Formation energy, shear modulus, maximum zone-centre phonon frequency without LO shift and elastic constant C12 of crystals of space group P3m1 that contain selenium

This table covers 9 crystals of space group P3m1 that contain selenium. For each crystal it gives the formation energy, shear modulus, maximum zone-centre phonon frequency without LO shift and elastic constant C12. The values come from calculations with MACE-MPA-0+D3(BJ), run in MACE.

| crystal | formation energy (eV/atom) | shear modulus (GPa) | max. phonon at Γ, no LO shift (cm⁻¹) | C12 (GPa) |
|---|---|---|---|---|
| Mg3ZnSe4 | -1.102 | 18.2 | 332.2 | 44 |
| Cd3Hg3Se5S | -0.393 | 10.6 | 252.1 | 41 |
| Mg2Zn4Te3Se3 | -0.664 | 17.1 | 314.9 | 40 |
| Mg2Hg4Te3Se3 | -0.416 | 11.9 | 282.3 | 38 |
| Mg2Cd4Te3Se3 | -0.634 | 12.1 | 292.2 | 36 |
| Hf4SeS7 | -1.664 | 25.7 | 329.1 | 31 |
| BiSb5Se6 | -0.283 | 17.4 | 193.1 | 30 |
| HfSeS | -1.541 | 25.0 | 307.5 | 23 |
| Zr2Hf3Se7S3 | -1.458 | 24.2 | 313.9 | 18 |

Crystals with a higher formation energy mostly have a lower shear modulus. BiSb5Se6 and Mg2Hg4Te3Se3 go against this tendency. The formation energy of BiSb5Se6 is higher, at -0.283 eV/atom against -0.416 eV/atom. Yet its shear modulus is higher, at 17.4 GPa against 11.9 GPa.